# Calculated basal-plane product of resistivity and mean free path, mean nearest-neighbour distance and lattice parameter c for crystals of space group P-4m2

The table below lists basal-plane product of resistivity and mean free path, mean nearest-neighbour distance and lattice parameter c for 7 crystals of space group P-4m2. All values were calculated with PBE in VASP 6.6.1.

```
crystal,basal-plane product of resistivity and mean free path (×10⁻¹⁶ Ω m²),mean nearest-neighbour distance (Å),c (Å)
WSiC2,7.25,1.952,4.7973
MoSiC2,7.62,1.948,4.8095
TaSiC2,9.56,1.977,4.7914
TiAlN2,9.68,1.943,4.5176
TiAlP2,20.05,2.402,5.7220
TiAlAs2,23.32,2.502,5.9543
TiAlSb2,32.34,2.719,6.4675
```

Sorting by mean nearest-neighbour distance roughly sorts by basal-plane product of resistivity and mean free path too. A larger mean nearest-neighbour distance mostly means a larger basal-plane product of resistivity and mean free path. WSiC2 and TiAlN2 go against this. WSiC2 has the larger mean nearest-neighbour distance (1.952 Å against 1.943 Å), yet its basal-plane product of resistivity and mean free path is smaller: 7.25 ×10⁻¹⁶ Ω m² against 9.68 ×10⁻¹⁶ Ω m². The basal-plane product of resistivity and mean free path of TiAlSb2 is the largest in the set (32.34 ×10⁻¹⁶ Ω m²). The basal-plane product of resistivity and mean free path of WSiC2 is the smallest (7.25 ×10⁻¹⁶ Ω m²).